**Crystals of three elements: calculated volumes per atom**

Here we give the volumes per atom for 9 crystals of three elements. These are calculated values, obtained with PBEsol in VASP 6.6.1. Keep in mind that the mean atomic mass is taken from the formula and is not an output of the calculations.

| crystal | mean atomic mass (u) | volume per atom (Å³) |
|---|---|---|
| FeCoNi6 (Pmm2) | 58.4 | 10.494 |
| Zr3TiN4 (I4/mmm) | 47.2 | 11.277 |
| Zr7WN8 (P-3m1) | 58.4 | 11.919 |
| Ta5SiB2 (I4/mcm) | 119.3 | 13.790 |
| Hf2AlRu3 (P-3m1) | 114.5 | 15.364 |
| Au2O3F (R-3m) | 76.8 | 15.783 |
| LaNi2Ge2 (Fmmm) | 80.3 | 16.884 |
| Zn4Se3S (P4/mmm) | 66.3 | 17.765 |
| AgAu2Sn (Pmm2) | 155.1 | 18.354 |

On the whole, the higher the mean atomic mass, the larger the volume per atom. Ta5SiB2 goes against the trend when set beside Zn4Se3S. Its mean atomic mass is higher, 119.3 u against 66.3 u, while its volume per atom is smaller, 13.790 Å³ against 17.765 Å³. AgAu2Sn has the largest volume per atom in the set, at 18.354 Å³, while the smallest volume per atom belongs to FeCoNi6, at 10.494 Å³.